Table of volume per atom and net spin moment per atom for crystals that contain lithium

Below are the volume per atom and net spin moment per atom of 17 crystals that contain lithium, all calculated with PBE in VASP.

<table>
<tr><th>crystal</th><th>structure</th><th>volume per atom (Å³)</th><th>net moment per atom (μB)</th></tr>
<tr><td>Li2Ni12As7</td><td>P-6</td><td>13.29</td><td>0.0</td></tr>
<tr><td>LiFeSn4</td><td>I4/mcm</td><td>20.80</td><td>0.0</td></tr>
<tr><td>Li4FeCo3O8</td><td>R-3m</td><td>8.24</td><td>0.1</td></tr>
<tr><td>Li2TiCoAs2</td><td>P-4m2</td><td>16.05</td><td>0.1</td></tr>
<tr><td>Li3CuF6</td><td>Pna2_1</td><td>10.31</td><td>0.2</td></tr>
<tr><td>NaLi2CuMoSe4</td><td>P-42m</td><td>25.70</td><td>0.2</td></tr>
<tr><td>Li6FeCl8</td><td>Fm-3m</td><td>18.28</td><td>0.3</td></tr>
<tr><td>Li2TaOsO6</td><td>R3</td><td>10.59</td><td>0.3</td></tr>
<tr><td>LiCo6Bi4</td><td>P-6m2</td><td>17.77</td><td>0.4</td></tr>
<tr><td>NaLiV4O8</td><td>F-43m</td><td>10.66</td><td>0.4</td></tr>
<tr><td>Li2CoCl4</td><td>Cmmm</td><td>19.46</td><td>0.4</td></tr>
<tr><td>Li2VS2</td><td>P-4m2</td><td>18.55</td><td>0.6</td></tr>
<tr><td>Li2NbCr3O8</td><td>R-3m</td><td>10.73</td><td>0.6</td></tr>
<tr><td>Li8MgMn3Ni4</td><td>P-43m</td><td>13.35</td><td>0.8</td></tr>
<tr><td>LiMn6P4</td><td>R-3m</td><td>11.90</td><td>1.0</td></tr>
<tr><td>Li2NbFe3O8</td><td>R-3m</td><td>11.11</td><td>1.0</td></tr>
<tr><td>LiMnFeNi</td><td>Pmmm</td><td>12.17</td><td>1.7</td></tr>
</table>

In terms of volume per atom, the range runs from 8.24 Å³ for Li4FeCo3O8 up to 25.70 Å³ for NaLi2CuMoSe4. For these crystals, the net spin moment per atom does not follow the volume per atom in any obvious way.

One caveat: calculations like these can't show that every crystal here can be made, and some exist only on paper.